### Crystals of three elements: mean nearest-neighbour distance, Fermi velocity and density of states near the Fermi level

The table below lists the mean nearest-neighbour distance, Fermi velocity and density of states near the Fermi level of 7 crystals of three elements, calculated with HISS in the unnamed code. Unlike the other columns, the mean atomic mass was not calculated. It is fixed by the formula of each crystal.

| crystal | structure | mean atomic mass (u) | mean nearest-neighbour distance (Å) | mean Fermi velocity (×10⁵ m/s) | DOS within 0.2 eV of the Fermi level (states/eV per atom) |
|---|---|---|---|---|---|
| VAlNi2 | Heusler | 48.83 | 2.4767 | 4.68 | 0.43 |
| TiAlPt2 | P4/mmm | 116.25 | 2.6537 | 6.12 | 0.30 |
| Hf2TiN | Cmmm | 104.71 | 2.1666 | 4.54 | 0.38 |
| NiTeSe | P3m1 | 88.42 | 2.4425 | 6.20 | 0.30 |
| Al2PtIr | Heusler | 110.32 | 2.6134 | 5.98 | 0.49 |
| Hf2NbN | Cmmm | 115.97 | 2.1896 | 5.18 | 0.34 |
| PdTeSe | P3m1 | 104.33 | 2.5905 | 6.43 | 0.28 |

The Fermi velocity and the density of states near the Fermi level broadly move in opposite directions. A crystal with a higher Fermi velocity will usually have a lower density of states near the Fermi level, though not always. The trend does not hold everywhere. Compare Al2PtIr and Hf2TiN, with a Fermi velocity of 5.98 ×10⁵ m/s and 4.54 ×10⁵ m/s respectively. Although Al2PtIr has the higher Fermi velocity, its density of states near the Fermi level of 0.49 states/eV per atom is higher than the 0.38 states/eV per atom found for Hf2TiN. The mean density of states near the Fermi level is 0.41 states/eV per atom among the 3 crystals that contain aluminium and 0.33 states/eV per atom among the remainder. The density of states near the Fermi level ranges from 0.28 states/eV per atom for PdTeSe to 0.49 states/eV per atom for Al2PtIr.